**The effective hole mass and effective electron mass of crystals of space group C2/m**

We calculated the effective hole mass and effective electron mass of 14 crystals of space group C2/m. The calculations used r2SCAN and were run in VASP. These calculations start from structures relaxed with a different method, PBEsol. The mean atomic mass is not a result of the calculations. It follows from the formula.

```
crystal     hole mass (mₑ)  electron mass (mₑ)  mean atomic mass (u)
YAlInN3              0.620               0.198                 45.45
GeSn3O8              1.454               0.211                 46.40
YSc2GaN4             0.329               0.304                 38.07
Sc5GaN6              0.436               0.304                 31.55
Sc6GaInN8            0.389               0.329                 35.40
YAlN2                0.421               0.361                 35.98
Mg2As2O7             1.419               0.418                 28.22
Si3GeO8              1.276               0.446                 23.74
Li2AlGaO4            1.176               0.484                 21.82
Li3Al2GaO6           1.353               0.534                 20.04
CaCd2C3N6            1.351               0.670                 32.08
Hf3SiO8              2.323               0.716                 57.63
CuCrO2               1.513               0.871                 36.88
Mn3CrAgO8            2.704               1.051                 34.82
```

In general, a larger effective electron mass goes with a larger effective hole mass. Compare Li2AlGaO4 with GeSn3O8. The effective electron mass is 0.484 mₑ for Li2AlGaO4 and 0.211 mₑ for GeSn3O8. The effective hole mass is 1.176 mₑ for Li2AlGaO4 and 1.454 mₑ for GeSn3O8, so it is smaller for the crystal with the larger effective electron mass. Sc6GaInN8 and YAlInN3 form one more exception. The effective electron mass is larger for Sc6GaInN8 (0.329 mₑ) than for YAlInN3 (0.198 mₑ). The effective hole mass, however, is smaller for Sc6GaInN8. It is 0.389 mₑ, compared with 0.620 mₑ for YAlInN3. The effective hole mass ranges from 0.329 mₑ for YSc2GaN4 to 2.704 mₑ for Mn3CrAgO8. The mean effective hole mass is 0.591 mₑ for the 6 crystals that contain nitrogen, and 1.652 mₑ for the others.